Calculations with B1WC in VASP gave the minimum direct gaps listed here. The table holds 17 crystals that contain phosphorus. These calculations start from structures relaxed with r2SCAN. Unlike the other columns, the mean atomic mass is not computed. The formula gives it.

| crystal | structure | mean atomic mass (u) | minimum direct gap (eV) |
|---|---|---|---|
| In4GeP2Te | I-42m | 90 | 0.56 |
| PNO | Cc | 20 | 7.11 |
| Al2GaAsP2 | I-4m2 | 43 | 2.52 |
| Al2InBiP2 | Cm | 73 | 1.22 |
| BP | R-3m | 21 | 3.39 |
| Al2InAsP2 | Cm | 51 | 2.45 |
| Al2InSbP2 | Cm | 59 | 1.84 |
| Al2InAsP2 | I-4m2 | 51 | 2.59 |
| AlIn3P3N | P3m1 | 60 | 0.24 |
| Al2BAsP2 | I-4m2 | 34 | 1.73 |
| Al5GaP6 | P-4m2 | 33 | 2.33 |
| Ca2AuP | Heusler | 77 | 0.83 |
| Ba2AuP | Heusler | 126 | 1.45 |
| AlIn2SbP2 | P3m1 | 73 | 0.97 |
| Ga2InP3 | Imm2 | 58 | 2.10 |
| AlIn2AsP2 | P3m1 | 66 | 1.80 |
| AlGa4In3P8 | Pm | 56 | 1.70 |

- The minimum direct gap ranges from 0.24 eV for AlIn3P3N to 7.11 eV for PNO.
- Mean atomic mass and minimum direct gap tend to move in opposite directions. Where the mean atomic mass is higher, the minimum direct gap is usually smaller.
- Compare Ba2AuP with AlIn3P3N. Ba2AuP has the higher mean atomic mass: 126 u against 60 u. Its minimum direct gap is larger, though: 1.45 eV against 0.24 eV.